Density, mean nearest-neighbour distance, bulk modulus and Young's modulus in crystals of three elements

Below are density, mean nearest-neighbour distance, bulk modulus and Young's modulus for 8 crystals of three elements. All values come from LAK calculations run in VASP.

| crystal | density (g/cm³) | mean nearest-neighbour distance (Å) | bulk modulus (GPa) | Young's modulus (GPa) |
|---|---|---|---|---|
| HfPtSi (half-Heusler) | 11.8 | 2.6407 | 168.3 | 192.7 |
| HfSiC2 (P-4m2) | 7.2 | 2.0068 | 171.9 | 162.9 |
| ZrSnO3 (cubic perovskite) | 5.8 | 2.2684 | 160.3 | 199.8 |
| YGaN2 (P-4m2) | 5.1 | 2.0936 | 134.2 | 104.9 |
| SrTiO3 (cubic perovskite) | 5.0 | 2.1347 | 178.8 | 277.5 |
| KNbO3 (R3m) | 4.5 | 2.0542 | 113.4 | 106.7 |
| KHgCl3 (cubic perovskite) | 3.8 | 2.8853 | 33.1 | 25.6 |
| LiSrH3 (cubic perovskite) | 2.9 | 2.0667 | 45.4 | 107.8 |

In general, the bulk modulus increases with the Young's modulus, though not in every case. The trend does not always hold. ZrSnO3 has a higher Young's modulus than HfSiC2 (199.8 GPa against 162.9 GPa), yet its bulk modulus is lower: 160.3 GPa compared with 171.9 GPa. The tendency likewise fails for LiSrH3 and YGaN2. With 107.8 GPa against 104.9 GPa, LiSrH3 has the higher Young's modulus, while its bulk modulus (45.4 GPa) is lower than that of YGaN2 (134.2 GPa). The 3 crystals that contain oxygen have a mean Young's modulus of 194.7 GPa, the others one of 118.8 GPa.